Computed maximum zone-centre phonon frequency without LO shift and band gap for crystals of space group P-4m2

Using the unnamed code, the maximum zone-centre phonon frequency without LO shift and band gap were calculated at the PBEsol level for 13 crystals of space group P-4m2, and the values are summarised in the following table.

| crystal | max. phonon at Γ, no LO shift (cm⁻¹) | band gap (eV) |
|---|---|---|
| AlSbAs2 | 315.89 | 0.00 |
| Al2W5Mo | 356.30 | 0.00 |
| TaW7 | 262.46 | 0.00 |
| Hf2SiGeS2 | 328.76 | 0.00 |
| TaIr2Mo5 | 302.39 | 0.00 |
| VAlN2 | 614.82 | 0.00 |
| AlGa7Sb8 | 329.90 | 0.15 |
| AlGa2InAs4 | 364.68 | 0.38 |
| AlGa7P8 | 460.43 | 1.40 |
| HfSnO4 | 679.04 | 1.88 |
| AlGa7N8 | 769.88 | 1.91 |
| HfTiO4 | 691.11 | 2.40 |
| ZrHfO4 | 649.22 | 4.22 |

Separating the table into the 3 crystals that contain oxygen and the others gives mean band gaps of 2.83 eV and 0.38 eV respectively. A larger band gap is, on the whole, accompanied by a higher maximum zone-centre phonon frequency without LO shift. AlGa7Sb8 and VAlN2 depart from this pattern: with 0.15 eV against 0.00 eV, AlGa7Sb8 has the larger band gap, yet its maximum zone-centre phonon frequency without LO shift of 329.90 cm⁻¹ is lower than the 614.82 cm⁻¹ found for VAlN2. ZrHfO4 also departs from the trend when compared with AlGa7N8, as it combines a larger band gap (4.22 eV versus 1.91 eV) with a lower maximum zone-centre phonon frequency without LO shift (649.22 cm⁻¹ versus 769.88 cm⁻¹).